### Calculated density and volume per atom of crystals of space group Cmc2_1

The table lists the density and volume per atom of 12 crystals of space group Cmc2_1. The values were calculated with PET-OMAD-S in UPET. Unlike the other values, the mean atomic mass follows directly from the formula.

| crystal | density (g/cm³) | volume per atom (Å³) | mean atomic mass (u) |
|---|---|---|---|
| WP2 | 9.37 | 14.52 | 82 |
| Ni3PtSi4 | 7.93 | 12.66 | 60 |
| HfGeTe4 | 7.44 | 28.33 | 127 |
| Ag5SbS4 | 6.57 | 19.94 | 79 |
| In3P2N | 5.40 | 21.55 | 70 |
| Ga3P2N | 4.75 | 16.62 | 48 |
| BaSrCuP2 | 4.48 | 25.95 | 70 |
| Sc2GaN3 | 4.48 | 12.45 | 34 |
| Si3GeC2 | 3.81 | 13.12 | 30 |
| B3P2N | 3.18 | 9.42 | 18 |
| Al3P2N | 2.66 | 16.30 | 26 |
| Li2SiO3 | 2.54 | 9.81 | 15 |

Most crystals with a higher density also show a higher mean atomic mass. Ni3PtSi4 and Ag5SbS4 are an exception. Ni3PtSi4 has the higher density (7.93 g/cm³ against 6.57 g/cm³). Yet its mean atomic mass is lower, at 60 u against 79 u. Density equals mean atomic mass divided by volume per atom. The mean atomic mass of Ag5SbS4 is larger than that of Ni3PtSi4. Its volume per atom is also larger, 19.94 Å³ against 12.66 Å³. The volume wins, and Ag5SbS4 is the less dense crystal. Averaged over the 5 crystals that contain nitrogen, the density is 4.09 g/cm³. Averaged over the others, it is 6.02 g/cm³.